The table lists the static permittivity and minimum direct gap of 7 crystals that contain caesium. All values were calculated with PBEsol in Quantum ESPRESSO.

```
crystal      structure  static relative permittivity  minimum direct gap (eV)
CsF          CsCl type                            19                     6.06
CsCl       zinc blende                             4                     4.78
CsKCl2            Cmcm                             9                     4.57
Cs4ZnCl6         Im-3m                             6                     4.10
CsRbI2           P-3m1                             6                     3.79
CsKSe     half-Heusler                             7                     2.34
Cs4TiSe4         P-43m                             8                     2.18
```

CsF has the largest minimum direct gap in the table, 6.06 eV. The smallest minimum direct gap belongs to Cs4TiSe4, at 2.18 eV. No clear trend links the static permittivities to the minimum direct gaps in these data.